## Computed volume per atom and maximum atomic spin moment for crystals that contain europium

Here are 11 crystals that contain europium. Their volume per atom and maximum atomic spin moment were calculated with PBE+U in VASP 6.6.1.

```
crystal     structure  volume per atom (Å³)  max. spin moment of an atom (μB)
EuIr4B4        P4_2/n                  13.2                              6.67
EuBe7Au3         R-3c                  14.5                              6.70
Eu2Rh9B6       P6/mmm                  14.0                              6.62
Eu2MgGa2       P4/mbm                  28.0                              6.81
EuYSi4N7       P6_3mc                  12.0                              6.74
RbEuBr3          Cmcm                  38.5                              6.74
EuGaAg2          Pnma                  22.9                              6.75
Eu2Ga10Os3     P4/mbm                  17.8                              6.66
EuRhGe          P2_13                  23.9                              6.74
Eu3Ru2Ge3        Cmcm                  22.8                              6.74
Eu6Mg23Si       Fm-3m                  27.2                              6.76
```

Eu2MgGa2 has the largest maximum atomic spin moment (6.81 μB), Eu2Rh9B6 the smallest (6.62 μB). A larger volume per atom usually goes with a larger maximum atomic spin moment. Eu2Ga10Os3 and EuYSi4N7 go against this: Eu2Ga10Os3 has the larger volume per atom (17.8 Å³ vs 12.0 Å³), yet its maximum atomic spin moment is smaller (6.66 μB vs 6.74 μB).